Results for films with (100) faces: electron affinity and ionisation energy

For 11 films with (100) faces, the electron affinity and ionisation energy were calculated with HSE06 in VASP 6.6.1. The values are collected in the following table. All calculations start from structures relaxed beforehand with r2SCAN.

```
crystal          crystal structure    film  electron affinity (eV)  ionisation energy (eV)
WO3(100)                    P4/ncc  13.1 Å                    7.41                     9.7
TiO2(100)                   rutile   6.9 Å                    5.08                     8.8
TiGeO4(100)                  I-4m2   7.4 Å                    3.79                     8.4
Al5As3P2(100)                I-4m2   5.9 Å                    4.89                     5.9
ThSO(100)                   P4/nmm   7.9 Å                    2.33                     5.6
B2Te5(100)                    I4/m  11.5 Å                    4.34                     5.6
SnPb2Te2Se(100)               Imm2   4.4 Å                    3.33                     4.7
HfNbO4(100)                P-42_1m   9.6 Å                    3.49                     4.5
MgNb2S4(100)                  Pnnm   5.7 Å                    3.64                     4.4
Y4ScAs5(100)                  I4/m   9.0 Å                    3.91                     4.3
Sr2As(100)                  I4/mmm   4.8 Å                    2.14                     2.2
```

Among these crystals, WO3(100) has the largest electron affinity, at 7.41 eV, and Sr2As(100) the smallest, at 2.14 eV. For most pairs of crystals, the one with the higher ionisation energy also has the larger electron affinity. The comparison of ThSO(100) with Y4ScAs5(100) departs from the trend: the ionisation energy is 5.6 eV for ThSO(100) and 4.3 eV for Y4ScAs5(100), but the electron affinity is 2.33 eV and 3.91 eV, so ThSO(100) has the smaller value.